Listed below are 11 point defects in crystals that contain oxygen together with their maximum atomic spin moment and maximum gap near the Fermi level. Each value is the result of a PBEsol calculation performed in CP2K 2026.2. The geometries were taken from an earlier relaxation carried out with r2SCAN.

<table>
<tr><th>crystal</th><th>crystal structure</th><th>defect</th><th>max. spin moment of an atom (μB)</th><th>max. gap near the Fermi level (eV)</th></tr>
<tr><td>HfSiO4</td><td>I4_1/amd</td><td>Zn-doped, cell of 48 atoms</td><td>0.36</td><td>4.997</td></tr>
<tr><td>YClO</td><td>P4/nmm</td><td>Y vacancy, cell of 23 atoms</td><td>0.61</td><td>4.172</td></tr>
<tr><td>K2WO4</td><td>C2/m</td><td>Ta-doped, cell of 28 atoms</td><td>0.56</td><td>4.059</td></tr>
<tr><td>ZrO2</td><td>Pca2_1</td><td>Y-doped, cell of 24 atoms</td><td>0.39</td><td>3.515</td></tr>
<tr><td>LaAlO3</td><td>R-3c</td><td>Ag-doped, cell of 40 atoms</td><td>0.68</td><td>2.685</td></tr>
<tr><td>BiVO4</td><td>I4_1/a</td><td>far pair of Cl dopants, cell of 24 atoms</td><td>1.03</td><td>1.700</td></tr>
<tr><td>NbGaO4</td><td>C2/m</td><td>Pb-doped, cell of 36 atoms</td><td>0.45</td><td>1.698</td></tr>
<tr><td>TaNbAl2O8</td><td>Cm</td><td>6.25% P</td><td>0.72</td><td>1.401</td></tr>
<tr><td>Ga2O3</td><td>R-3c</td><td>4.17% N</td><td>0.81</td><td>1.301</td></tr>
<tr><td>InGaZnO4</td><td>R3m</td><td>Mn-doped, cell of 49 atoms</td><td>3.90</td><td>1.177</td></tr>
<tr><td>K2TaSbO6</td><td>P4/mmm</td><td>16.7% N</td><td>0.78</td><td>0.233</td></tr>
</table>

Across the table, the maximum atomic spin moment tends to decrease as the maximum gap near the Fermi level increases, though not in every case. Not every pair follows the trend, however. The Y vacancy in YClO has a larger maximum gap near the Fermi level than Y-doped ZrO2, with 4.172 eV compared with 3.515 eV, but its maximum atomic spin moment of 0.61 μB is larger than the 0.39 μB of Y-doped ZrO2.